**Table of point defects in crystals that contain calcium with outward shift of the neighbours, defect formation energy and maximum shift of a host atom**

The table holds 10 point defects in crystals that contain calcium. It lists their outward shift of the neighbours, defect formation energy and maximum shift of a host atom. UPET 0.3.1 was used to compute these with PET-OMat-S.

| crystal | crystal structure | defect | mean outward shift of neighbours (Å) | defect formation energy (eV) | max. shift of a host atom (Å) |
|---|---|---|---|---|---|
| CaTi4P6O24 | R-3 | Ti vacancy (site 1 of 2), cell of 34 atoms | 0.098 | 16.500 | 0.268 |
| SrCaCu2O4 | I4/mmm | Cu-on-Sr antisite, cell of 32 atoms | -0.079 | 6.481 | 0.165 |
| K3Ca2SbO6 | Fddd | Sb-on-Ca antisite, cell of 24 atoms | -0.037 | 5.245 | 0.271 |
| CsCaCl3 | Cmmm | Cs vacancy, −1.5% biaxial strain in the (110) plane, cell of 29 atoms | 0.078 | 4.566 | 0.498 |
| Ca2BrN | R-3m | N vacancy, cell of 27 atoms | 0.133 | 3.284 | 0.135 |
| Ca2Si3C | R32 | Ca vacancy (next to 2 C, 6 Ca and 12 Si), cell of 23 atoms | -0.005 | 2.185 | 0.162 |
| CaSi2 | R-3m | Si vacancy (site 2 of 2), cell of 23 atoms | 0.049 | 1.623 | 0.113 |
| CaGa2 | P6_3/mmc | Ca vacancy, cell of 23 atoms | -0.070 | 0.411 | 0.129 |
| Ca3La3Pb2 | R-3m | Ca-on-La antisite, cell of 32 atoms | 0.010 | 0.158 | 0.082 |
| Na3CaYSe4 | P-43m | Ca-on-Na antisite, cell of 36 atoms | -0.036 | -0.745 | 0.143 |

No clear link between the defect formation energy and the outward shift of the neighbours appears in this table. The N vacancy in Ca2BrN has the largest outward shift of the neighbours in the table, at 0.133 Å. The Cu-on-Sr antisite in SrCaCu2O4 has the smallest, at -0.079 Å.

The defect energies use the pure elements as the source and sink of atoms. The defects are neutral.